This table lists the lattice parameter a, effective electron mass and minimum direct gap of 8 crystals of space group P-3m1 that contain tellurium, calculated with rev-vdW-DF2 in VASP 6.6.1.

```
crystal      a (Å)  electron mass (mₑ)  minimum direct gap (eV)
MoTeSe        3.42               0.579                      1.2
WMoTe4        3.54               0.487                      0.9
Mg2Al2Te2S3   3.95               0.338                      2.6
Mg2Sc2Te2S3   4.00               1.992                      1.7
Sc4GeTe7      4.13               0.608                      1.0
Sc2Ge2Te5     4.17               0.498                      0.8
Sc4PbTe7      4.18               0.747                      0.9
Ge2Bi2Te5     4.33               0.128                      0.5
```

At 4.33 Å, the lattice parameter a of Ge2Bi2Te5 is the largest lattice parameter a here. The smallest lattice parameter a is that of MoTeSe, at 3.42 Å. On the whole, a larger lattice parameter a goes along with a smaller minimum direct gap in this table. Mg2Al2Te2S3 and MoTeSe go against the trend. With 3.95 Å against 3.42 Å, Mg2Al2Te2S3 has the larger lattice parameter a, yet its minimum direct gap of 2.6 eV is larger than the 1.2 eV of MoTeSe. On average, the lattice parameter a is 4.21 Å for the 3 crystals that contain germanium and 3.82 Å for the rest.